The table lists the density of states near the Fermi level and formation energy of 14 crystals of space group Pmm2. All values were calculated with PBE in GPAW. These calculations do not show whether all of these crystals can be made. Some exist only on paper.

```json
[
  {"crystal": "Lu2In3Sn3", "DOS within 0.2 eV of the Fermi level (states/eV per atom)": 0.513, "formation energy (eV/atom)": -0.326},
  {"crystal": "MnFeCo2Ni4", "DOS within 0.2 eV of the Fermi level (states/eV per atom)": 0.908, "formation energy (eV/atom)": -0.058},
  {"crystal": "Ta3NbP4", "DOS within 0.2 eV of the Fermi level (states/eV per atom)": 0.176, "formation energy (eV/atom)": -0.978},
  {"crystal": "Zr4Hf3Ge", "DOS within 0.2 eV of the Fermi level (states/eV per atom)": 0.996, "formation energy (eV/atom)": -0.103},
  {"crystal": "NiCuSnBi", "DOS within 0.2 eV of the Fermi level (states/eV per atom)": 0.524, "formation energy (eV/atom)": -0.043},
  {"crystal": "HfTaSiGe", "DOS within 0.2 eV of the Fermi level (states/eV per atom)": 0.471, "formation energy (eV/atom)": -0.278},
  {"crystal": "In2Cd3Pt3", "DOS within 0.2 eV of the Fermi level (states/eV per atom)": 0.416, "formation energy (eV/atom)": -0.188},
  {"crystal": "GaNi6Bi", "DOS within 0.2 eV of the Fermi level (states/eV per atom)": 0.798, "formation energy (eV/atom)": -0.047},
  {"crystal": "Ta3WSi4", "DOS within 0.2 eV of the Fermi level (states/eV per atom)": 0.452, "formation energy (eV/atom)": -0.214},
  {"crystal": "Ni3Cu3Sn2", "DOS within 0.2 eV of the Fermi level (states/eV per atom)": 0.547, "formation energy (eV/atom)": -0.080},
  {"crystal": "KYPt2Bi2", "DOS within 0.2 eV of the Fermi level (states/eV per atom)": 0.302, "formation energy (eV/atom)": -0.496},
  {"crystal": "Al4Co2WMo", "DOS within 0.2 eV of the Fermi level (states/eV per atom)": 0.792, "formation energy (eV/atom)": -0.094},
  {"crystal": "Mg3Ga2Pt3", "DOS within 0.2 eV of the Fermi level (states/eV per atom)": 0.413, "formation energy (eV/atom)": -0.504},
  {"crystal": "NiIrW2", "DOS within 0.2 eV of the Fermi level (states/eV per atom)": 0.681, "formation energy (eV/atom)": -0.133}
]
```

The density of states near the Fermi level of Zr4Hf3Ge is 0.996 states/eV per atom, the highest in the table. The density of states near the Fermi level of Ta3NbP4 is 0.176 states/eV per atom, the lowest. Most crystals with a higher formation energy also have a higher density of states near the Fermi level. The rule is not strict.

Compare NiCuSnBi with Zr4Hf3Ge. The formation energy is higher for NiCuSnBi (-0.043 eV/atom) than for Zr4Hf3Ge (-0.103 eV/atom). Still, the density of states near the Fermi level of NiCuSnBi is lower, at 0.524 states/eV per atom against 0.996 states/eV per atom. The mean density of states near the Fermi level is 0.366 states/eV per atom for the 3 crystals that contain tantalum. It is 0.626 states/eV per atom for the remaining crystals.